Calculated net spin moments per atom of crystals of four elements

For 10 crystals of four elements, the net spin moments per atom were calculated with PBE using GPAW 26.7.0, and the results are given below. The crystal structures were relaxed beforehand with PBEsol. The mean atomic mass is taken from the formula rather than from the calculations.

```
crystal      structure  mean atomic mass (u)  net moment per atom (μB)
KLiMnS2          I-4m2                    33                     1.000
Fe4CoCuO8        F-43m                    34                     0.571
Sr2ZrRuO6         I4/m                    46                     0.198
Zr2TaRuO8         Imm2                    49                     0.083
Mn6ZnAgN2       P4/mmm                    53                     1.051
KMnAgS2          I-4m2                    53                     1.000
MnCdSeS             Cm                    70                     1.250
CoNiRhRu            Pm                    80                     0.588
MnFe3Ni2Pt2       Amm2                    91                     1.688
FeCoNiPt            Cm                    92                     1.330
```

- Where the mean atomic mass is higher, the net spin moment per atom is mostly larger too.
- The tendency does not hold for Zr2TaRuO8 and KLiMnS2. Although the mean atomic mass of Zr2TaRuO8, 49 u, is higher than that of KLiMnS2, 33 u, its net spin moment per atom of 0.083 μB is smaller than the 1.000 μB of KLiMnS2.
- The largest net spin moment per atom in the table belongs to MnFe3Ni2Pt2, at 1.688 μB, and the smallest to Zr2TaRuO8, at 0.083 μB.
- The mean net spin moment per atom is 0.284 μB for the 3 crystals that contain oxygen and 1.130 μB for the others.

Whether each of these crystals can be made is not shown by such calculations. Some exist only on paper.